The density and mean nearest-neighbour distance of crystals of three elements from calculation

For each of 9 crystals of three elements, we calculated the density and mean nearest-neighbour distance with SevenNet-l3i5+D3(BJ), using SevenNet, and the results are collected in the table below.

| crystal | structure | density (g/cm³) | mean nearest-neighbour distance (Å) |
|---|---|---|---|
| Hf2N2O | P2 | 10.7 | 2.079 |
| MgZn3Se4 | Cm | 4.7 | 2.467 |
| W3MoSe8 | Pmm2 | 8.9 | 2.536 |
| Li2SnN2 | P-3m1 | 5.4 | 2.104 |
| KYS2 | R-3m | 3.2 | 2.851 |
| Mo4SeS7 | P3m1 | 5.4 | 2.414 |
| Hf2SeS3 | P3m1 | 6.5 | 2.559 |
| Si5GeN8 | Cc | 3.6 | 1.738 |
| SbBrO | P4/nmm | 6.0 | 2.551 |

We looked for a connection between mean nearest-neighbour distance and density in these data but found none that is clear. Compare Hf2N2O and Li2SnN2. Their mean nearest-neighbour distance is very similar, 2.079 Å against 2.104 Å, while the density is 10.7 g/cm³ for Hf2N2O and 5.4 g/cm³ for Li2SnN2. KYS2 stands out with the largest mean nearest-neighbour distance in the table (2.851 Å), while the smallest mean nearest-neighbour distance belongs to Si5GeN8 (1.738 Å).